# Crystals that contain titanium, calculated density and volume per atom

Calculations with PW91 in SIESTA gave density and volume per atom for 14 crystals that contain titanium, as tabulated below. Mean atomic mass is taken from the formula and is not an output of the calculations.

| crystal | density (g/cm³) | mean atomic mass (u) | volume per atom (Å³) |
|---|---|---|---|
| TiVCN (R3m) | 5.50 | 31.2 | 9.42 |
| TiNb2N3 (P2/m) | 7.25 | 45.9 | 10.52 |
| Hf2TiMoO8 (Cm) | 6.30 | 52.4 | 13.81 |
| TiPdSi2 (Pmn2_1) | 5.91 | 52.6 | 14.79 |
| BaLa2TiO6 (R32) | 5.09 | 55.9 | 18.24 |
| Ba2HfTiO6 (Amm2) | 6.98 | 59.7 | 14.20 |
| Sr2TiOsS6 (I4/m) | 4.80 | 60.6 | 20.95 |
| TiSe (WC type) | 5.95 | 63.4 | 17.69 |
| Hf4Ti2CN5 (P-3m1) | 10.91 | 74.3 | 11.31 |
| TiTaAlCo (Pmmm) | 8.79 | 78.7 | 14.87 |
| TiRuWC (P6_3mc) | 11.11 | 86.2 | 12.89 |
| TiMo5 (P4/mmm) | 9.20 | 87.9 | 15.88 |
| TiPd3 (Cu3Au type) | 10.10 | 91.8 | 15.09 |
| Ti3Ir3Si2Ge (P-6) | 10.41 | 94.3 | 15.05 |

Crystals with a higher density mostly have a higher mean atomic mass as well. TiNb2N3 and Sr2TiOsS6 do not fit this pattern. Density is higher for TiNb2N3 (7.25 g/cm³ against 4.80 g/cm³), while its mean atomic mass is lower (45.9 u against 60.6 u).

Although the atoms of Sr2TiOsS6 are heavier than those of TiNb2N3, Sr2TiOsS6 is the less dense crystal. Its atoms take up more room, 20.95 Å³ against 10.52 Å³ per atom, and this outweighs the higher mass. Of all entries, TiRuWC shows the highest density and Sr2TiOsS6 the lowest: 11.11 g/cm³ against 4.80 g/cm³. Not every crystal here is known to be makeable, since calculations of this kind do not show that. Some exist only on paper.